All entries in the table below, the volume per atom and lattice parameter c of 6 crystals of space group R3 that contain selenium, are results of calculations with PET-MAD-S 1.6+D3(BJ) performed in UPET.

```
crystal	volume per atom (Å³)	c (Å)
Hg3SeS2	26.9	20.8048
Cd3SeS2	26.0	20.4199
ZnCd5Se6	27.2	20.8453
Sn3Se5S	25.6	18.3975
Zn3SeS2	20.3	18.9593
Sn3Se4S2	25.0	18.2507
```

In this set, no crystal exceeds ZnCd5Se6 in lattice parameter c (20.8453 Å), and none falls below Sn3Se4S2 (18.2507 Å). There is a general tendency for the lattice parameter c to be larger where the volume per atom is larger. One exception is Sn3Se5S: its volume per atom of 25.6 Å³ is larger than that of Zn3SeS2 (20.3 Å³), but its lattice parameter c, 18.3975 Å, is smaller than the 18.9593 Å of Zn3SeS2.